### Computed longitudinal speed of sound and maximum zone-centre phonon frequency without LO shift for a set of crystals of space group P4mm

We calculated the longitudinal speed of sound and maximum zone-centre phonon frequency without LO shift of 9 crystals of space group P4mm with SevenNet-0, using SevenNet 0.13.0, and the results are collected in the following table.

| crystal | longitudinal speed of sound (km/s) | max. phonon at Γ, no LO shift (cm⁻¹) |
|---|---|---|
| TaAlCoNi | 4.902 | 280.1 |
| Li2Pt4BiAsO8 | 3.335 | 577.3 |
| HfW2MoN2 | 5.107 | 673.4 |
| TiTaCo9W | 5.139 | 229.3 |
| Co2Cu4PdPt | 4.361 | 236.4 |
| Ba2TiPbO6 | 5.121 | 663.7 |
| TaAlCoIr | 5.018 | 308.6 |
| Sr2SnPbO6 | 5.156 | 656.1 |
| Al5Ni3CuRh | 5.641 | 335.2 |

The highest maximum zone-centre phonon frequency without LO shift in the table is that of HfW2MoN2, at 673.4 cm⁻¹, whereas TiTaCo9W, at 229.3 cm⁻¹, has the lowest. We find no systematic dependence of the maximum zone-centre phonon frequency without LO shift on the longitudinal speed of sound among these crystals. For HfW2MoN2 and TaAlCoIr, the longitudinal speed of sound is almost equal (5.107 km/s and 5.018 km/s), but the maximum zone-centre phonon frequency without LO shift is 673.4 cm⁻¹ and 308.6 cm⁻¹, respectively.